Computed minimum optical phonon frequency, maximum zone-centre phonon frequency without LO shift and volume per atom for crystals of space group Fm-3m

Here we collect the minimum optical phonon frequency, maximum zone-centre phonon frequency without LO shift and volume per atom of 14 crystals of space group Fm-3m. Every value was calculated with PBE, using the unnamed code.

```
crystal	min. optical phonon at Γ (cm⁻¹)	max. phonon at Γ, no LO shift (cm⁻¹)	volume per atom (Å³)
Cs2AlCuBr6	-56	230.1	30.4
Rb2TiCl6	23	314.9	30.0
Cs3YbF6	-79	455.2	25.1
Cs3FeF6	-60	480.4	22.3
NiAu7	35	158.6	17.1
KYHf2O6	-289	867.3	14.0
SrSn2PbO6	-178	766.4	13.9
CaLaTa2O6	-147	748.5	13.3
LiOsPb2O6	-144	758.2	12.7
NiCu6Pt	89	256.0	12.4
LiOsSn2O6	-194	771.1	12.3
LiOsGe2O6	-253	808.4	11.4
LiOsSi2O6	-304	823.4	11.2
Mg2TaAlO6	-307	935.2	11.1
```

The minimum optical phonon frequency ranges from -307 cm⁻¹ for Mg2TaAlO6 up to 89 cm⁻¹ for NiCu6Pt. A higher minimum optical phonon frequency mostly goes with a lower maximum zone-centre phonon frequency without LO shift in this table, although the trend is not strict. Not all crystals follow this pattern. The minimum optical phonon frequency is higher for Rb2TiCl6 (23 cm⁻¹) than for Cs2AlCuBr6 (-56 cm⁻¹), whereas the maximum zone-centre phonon frequency without LO shift of Rb2TiCl6 (314.9 cm⁻¹) is higher than that of Cs2AlCuBr6 (230.1 cm⁻¹). The mean minimum optical phonon frequency is -227 cm⁻¹ among the 8 crystals that contain oxygen, compared with -8 cm⁻¹ among the rest. The series LiOsSi2O6 -304 cm⁻¹, LiOsGe2O6 -253 cm⁻¹, LiOsSn2O6 -194 cm⁻¹, LiOsPb2O6 -144 cm⁻¹ changes only one element, each time to the next one down the group, and the minimum optical phonon frequency goes up every time.

A quick reminder about the phonon frequencies listed here: a negative entry marks an imaginary frequency, and that tells us the structure is not stable in this form. Keep in mind that these calculations say nothing about whether every crystal here can be made, and some are known only on paper.